### Calculated formation energy and band gap of crystals of 5 elements

Below are calculated values for 13 crystals of 5 elements. The table gives the formation energy and band gap, computed with PBEsol in VASP.

```
crystal	structure	formation energy (eV/atom)	band gap (eV)
Li4Al2Ga4GeSn	Cm	-0.2066	0.00
In3AgSbAsSe2	Pmm2	-0.2252	0.00
HfVNi4Pd2Ge4	I4mm	-0.4240	0.00
Ni2PdPtRu2Si3	Amm2	-0.5886	0.00
Sc3GaIn2As2N8	Pm	-0.5025	0.00
CoNi2PtSi2Ge2	Pm	-0.4928	0.00
CsKY2Cd2N4	I-42m	-0.4175	0.22
Rb2Se2SN2O3	Pm	-0.4760	1.06
Mg2ZnCdS2O2	Pm	-1.4640	1.23
MgZnGaCuS4	I-4	-0.8522	1.48
RbKNaInCl6	F-43m	-1.6512	3.14
Na2InH4ClO4	P4/nmm	-1.3950	3.35
BaSrZrHfO6	F-43m	-3.4275	3.37
```

Crystals with a higher formation energy mostly have a smaller band gap. CsKY2Cd2N4 and Ni2PdPtRu2Si3 break the tendency. With -0.4175 eV/atom, CsKY2Cd2N4 has a higher formation energy than Ni2PdPtRu2Si3, which has -0.5886 eV/atom. Yet the band gap of CsKY2Cd2N4, 0.22 eV, is larger than that of Ni2PdPtRu2Si3, 0.00 eV. The formation energy ranges from -3.4275 eV/atom for BaSrZrHfO6 to -0.2066 eV/atom for Li4Al2Ga4GeSn.